# Computed mean nearest-neighbour distance and surface energy: films with (11-20) faces

Listed below are 16 films with (11-20) faces together with their mean nearest-neighbour distance and surface energy. All values were calculated with MACE-MPA-0 using MACE 0.3.16.

| crystal | crystal structure | film | mean nearest-neighbour distance (Å) | surface energy (J/m²) |
|---|---|---|---|---|
| BeO(11-20) | wurtzite | 5.4 Å | 1.5672 | 1.49 |
| AlGaCu2O4(11-20) | P-3m1 | 5.9 Å | 1.8462 | 0.96 |
| Ga3AlN4(11-20) | P3m1 | 7.9 Å | 1.8928 | 1.69 |
| TiCrCN(11-20) | R3m | 5.9 Å | 1.9299 | 2.33 |
| Al2PN(11-20) | P3m1 | 6.9 Å | 1.9692 | 0.61 |
| CaSb2O6(11-20) | P-31m | 7.9 Å | 2.0177 | 1.28 |
| HfVN2(11-20) | P-6m2 | 8.8 Å | 2.0442 | 1.79 |
| Al3B2As3P2(11-20) | R3m | 7.5 Å | 2.1503 | 0.47 |
| ZnHgS2(11-20) | R3m | 5.9 Å | 2.3736 | 0.26 |
| Co2NiPd(11-20) | R-3m | 5.1 Å | 2.4167 | 1.99 |
| MoP(11-20) | WC type | 4.9 Å | 2.4201 | 2.29 |
| FeNi(11-20) | WC type | 7.5 Å | 2.4340 | 2.56 |
| AlIn2As2P(11-20) | P3m1 | 4.2 Å | 2.4832 | 0.47 |
| AlGaIn3As5(11-20) | R3m | 4.2 Å | 2.5141 | 0.42 |
| LiPt(11-20) | WC type | 6.9 Å | 2.6237 | 1.50 |
| Al4Ag3(11-20) | R3m | 5.8 Å | 2.6303 | 0.80 |

The mean nearest-neighbour distance of Al4Ag3(11-20), 2.6303 Å, is the largest value in the table. At the other end, 1.5672 Å is obtained for BeO(11-20). When the surface energy and the mean nearest-neighbour distance are compared across the table, no consistent relation is found. TiCrCN(11-20) and MoP(11-20) are almost alike in surface energy (2.33 J/m², 2.29 J/m²) but clearly apart in mean nearest-neighbour distance (1.9299 Å, 2.4201 Å).